Carbon vacancies: maximum gap near the Fermi level, outward shift of the neighbours and maximum shift of a host atom

Below are the maximum gap near the Fermi level, outward shift of the neighbours and maximum shift of a host atom of 12 carbon vacancies. All values were calculated with PBEsol, using VASP 6.6.1.

```
crystal  crystal structure                                                                 defect  max. gap near the Fermi level (eV)  mean outward shift of neighbours (Å)  max. shift of a host atom (Å)
CaCN2                 R-3m  C vacancy, −0.5% biaxial strain in the (0001) plane, cell of 31 atoms                                 2.4                                 −0.60                            0.6
Cs2PtC2              P-3m1                                            C vacancy, cell of 29 atoms                                 0.4                                 −0.19                            0.2
SnC               wurtzite                                            C vacancy, cell of 35 atoms                                 0.4                                 −0.08                            0.1
Si4SnC5                I-4                    C vacancy (next to 3 Si and 1 Sn), cell of 29 atoms                                 1.1                                 −0.05                            0.3
Si5SnC6                 Cm                              C vacancy (site 3 of 6), cell of 35 atoms                                 0.7                                 −0.04                            0.3
ScAl3C3           P6_3/mmc                              C vacancy (5-fold site), cell of 41 atoms                                 0.5                                  0.00                            0.1
SiC                    R3m                              C vacancy (site 1 of 5), cell of 39 atoms                                 0.7                                  0.01                            0.1
Si5GeC6               P3m1                              C vacancy (site 4 of 6), cell of 47 atoms                                 0.3                                  0.01                            0.1
HfSiC2                P3m1                              C vacancy (site 3 of 6), cell of 35 atoms                                 0.7                                  0.03                            0.3
Mg3TeC               Pm-3m                                            C vacancy, cell of 39 atoms                                 0.8                                  0.06                            0.1
C                 P6_3/mmc                                            C vacancy, cell of 47 atoms                                 1.4                                  0.11                            0.1
SiSnC2                P3m1                    C vacancy (next to 3 Si and 1 Sn), cell of 31 atoms                                 1.1                                  0.27                            0.5
```

In this table, the maximum shift of a host atom and the outward shift of the neighbours show no clear relation. Highest value of outward shift of the neighbours: the C vacancy in SiSnC2, 0.27 Å. Lowest value: the C vacancy in CaCN2, −0.60 Å.